Calculated densities of crystals of space group Cmm2 that contain oxygen

I've put the densities of 9 crystals of space group Cmm2 that contain oxygen into the table below. The figures come from PBEsol calculations run in GPAW. The mean atomic mass follows from the formula alone and needs no calculation of this kind.

| crystal | density (g/cm³) | mean atomic mass (u) |
|---|---|---|
| Nb2MoO8 | 4.469 | 37 |
| TaFeO4 | 7.446 | 50 |
| V2WO8 | 4.872 | 38 |
| Ta2NbVO8 | 7.719 | 53 |
| HfGe2SnO8 | 7.247 | 48 |
| Si2GeSnO8 | 5.582 | 31 |
| NbIr2RuO8 | 9.073 | 59 |
| Zr2GeSnO8 | 5.930 | 42 |
| SiGeSn2O8 | 6.245 | 39 |

On the whole, crystals with a higher density also have a higher mean atomic mass, though not without exceptions. The trend breaks down for Si2GeSnO8 and Nb2MoO8. Although Si2GeSnO8 has the higher density of the two (5.582 g/cm³ and 4.469 g/cm³), its mean atomic mass is lower than that of Nb2MoO8 (31 u and 37 u). You might expect Nb2MoO8 to be denser than Si2GeSnO8, given its heavier atoms. It isn't, because they are spread out more (13.8 Å³ per atom against 9.3 Å³).